### Computed minimum optical phonon frequency, maximum zone-centre phonon frequency without LO shift and volume per atom for selected crystals that contain copper

For this exercise, the minimum optical phonon frequency, maximum zone-centre phonon frequency without LO shift and volume per atom of 10 crystals that contain copper were calculated with PET-OMat-S, using UPET, and collected in the table below. The mean atomic mass needed no calculation of the kind described above, since it followed from the formula alone.

```
crystal      structure  min. optical phonon at Γ (cm⁻¹)  mean atomic mass (u)  max. phonon at Γ, no LO shift (cm⁻¹)  volume per atom (Å³)
NiCu2Ir2Ru3       C222                             74.4                   109                                239.92                  13.2
Ni3Cu2AgBi2       Pmm2                             32.0                   104                                219.75                  16.2
Cu6RhIr          P-6m2                             74.0                    85                                244.08                  12.6
Fe6CuPt         P4/mmm                            107.8                    74                                277.38                  12.3
Fe2CuPd           P3m1                            -83.2                    70                                261.52                  12.9
VCuBr2F           P2/m                             19.8                    59                                510.62                  21.5
Al2CoCu3          R-3m                             60.6                    51                                324.15                  14.9
RbGaCuN2         P-4m2                             43.7                    49                                450.00                  17.8
Al6Co2Ni3Cu         Cm                            106.7                    43                                360.95                  12.1
CoCuGe2O6           R3                            116.0                    36                                637.08                  10.2
```

On the whole, the volume per atom was smaller where the minimum optical phonon frequency was higher. Comparing RbGaCuN2 with Fe2CuPd gave a counterexample. The minimum optical phonon frequency of RbGaCuN2, 43.7 cm⁻¹, was higher than that of Fe2CuPd, -83.2 cm⁻¹, whereas its volume per atom, 17.8 Å³, was larger than the 12.9 Å³ found for Fe2CuPd. In this set, the volume per atom ranged from 10.2 Å³ for CoCuGe2O6 to 21.5 Å³ for VCuBr2F.

Some phonon frequencies in the table were given with a minus sign. By convention this marked them as imaginary, and an imaginary frequency showed that the structure was not stable in this form.